### Computed electron affinity and minimum direct gap for films that contain aluminium

This table gives calculated electron affinity and minimum direct gap for 10 films that contain aluminium. The calculations used HSE06 and were run in VASP. Before these calculations, all structures had been relaxed using PBEsol.

| crystal | crystal structure | film | electron affinity (eV) | minimum direct gap (eV) |
|---|---|---|---|---|
| YAlN2(11-20) | R-3m | 6.4 Å | 1.64 | 2.28 |
| LiAlH4(110) | P-43m | 11.3 Å | 2.95 | 5.03 |
| Al2PN(11-20) | R3m | 6.9 Å | 3.53 | 2.22 |
| AlInP2(11-20) | P3m1 | 8.0 Å | 3.56 | 2.60 |
| InAlN2(110) | I-42d | 10.0 Å | 3.90 | 2.36 |
| AlInO3(010) | Cc | 12.1 Å | 3.98 | 3.72 |
| GaAlAs2(11-20) | R3m | 10.1 Å | 4.19 | 1.86 |
| AlBP2(11-20) | R3m | 7.0 Å | 4.34 | 1.78 |
| InAlSb2(11-20) | R3m | 6.7 Å | 4.57 | 0.80 |
| Al4AsP3(010) | Cm | 5.9 Å | 5.01 | 0.99 |

There is a general tendency for the minimum direct gap to be smaller when the electron affinity is larger. Against this tendency, the minimum direct gap of AlInO3(010) is larger than that of YAlN2(11-20), 3.72 eV as opposed to 2.28 eV, even though AlInO3(010) has the larger electron affinity of the two (3.98 eV as opposed to 1.64 eV). The largest minimum direct gap belongs to LiAlH4(110) (5.03 eV), the smallest to InAlSb2(11-20) (0.80 eV).